Here 9 crystals that contain lead are set out with their shear modulus, elastic constant C44 and density. None of these figures is measured: each was computed with SevenNet-l3i5 in SevenNet.

| crystal | shear modulus (GPa) | C44 (GPa) | density (g/cm³) |
|---|---|---|---|
| Ir6GePb (P-6m2) | 17 | 3.97 | 19.0 |
| CdPbO3 (R32) | 36 | 35.96 | 8.3 |
| ZrTiPb2O6 (P4/mmm) | 78 | 69.07 | 7.8 |
| Ba2RuPbO6 (P4/mmm) | 65 | 56.83 | 7.5 |
| ZnPbPF (P4/nmm) | 13 | 5.12 | 7.4 |
| Sr2SnPbO6 (P4/mmm) | 53 | 29.50 | 6.7 |
| Mg2PbO4 (spinel) | 45 | 70.16 | 6.1 |
| Ge4Sn5Pb (R3m) | 10 | 7.85 | 5.8 |
| Sr3PbO (Pm-3m) | 20 | 20.31 | 5.7 |

No crystal in the table exceeds the shear modulus of ZrTiPb2O6, which is 78 GPa, and none falls below that of Ge4Sn5Pb, which is 10 GPa. As a general tendency, where the elastic constant C44 is higher, the shear modulus is higher too.

This does not hold for every pair. Although the elastic constant C44 of Mg2PbO4 (70.16 GPa) is higher than that of Ba2RuPbO6 (56.83 GPa), the shear modulus of Mg2PbO4 is lower: 45 GPa against 65 GPa. Averaged over the 6 crystals that contain oxygen, the shear modulus comes to 50 GPa, compared with 13 GPa for the rest. A near match in elastic constant C44 between ZrTiPb2O6 and Mg2PbO4 (69.07 GPa against 70.16 GPa) does not carry over to the shear modulus, which is 78 GPa for ZrTiPb2O6 and 45 GPa for Mg2PbO4.